The table below lists the change in volume per atom and distance to the site's neighbours of 9 point defects in crystals that contain silicon, as I calculated them with r2SCAN in VASP.

| crystal | crystal structure | defect | change in volume (%) | mean distance to neighbours (Å) |
|---|---|---|---|---|
| SiGeSn2 | P3m1 | 25% Bi | 4.3 | 2.96 |
| Ti4Si3Ge | Fmmm | 16.7% As | 3.1 | 2.87 |
| FeSi | P2_13 | 25% Co | 1.1 | 2.53 |
| CaPtSi3 | I4mm | Sr-doped, cell of 25 atoms | 1.1 | 3.28 |
| Co3Si | P6_3/mmc | Ge-doped, cell of 24 atoms | 1.0 | 2.46 |
| SiGe3 | C2/m | 8.33% Al | 0.5 | 2.47 |
| Hf3Si2 | P4/mbm | Ti-doped, cell of 30 atoms | -0.8 | 2.71 |
| HfSiC2 | P6_3mc | 25% N | -2.7 | 2.02 |
| SiGe2 | Pm | B-doped, cell of 24 atoms | -3.4 | 2.12 |

- The change in volume per atom ranges from -3.4 % for B-doped SiGe2 to 4.3 % for SiGeSn2 with 25% Bi.
- I find that a larger distance to the site's neighbours usually goes with a larger change in volume per atom here.
- I note Ti-doped Hf3Si2 and Ge-doped Co3Si as one departure from the rule. The distance to the site's neighbours of Ti-doped Hf3Si2 (2.71 Å) is larger than that of Ge-doped Co3Si (2.46 Å), and still its change in volume per atom, -0.8 %, is smaller than 1.0 %.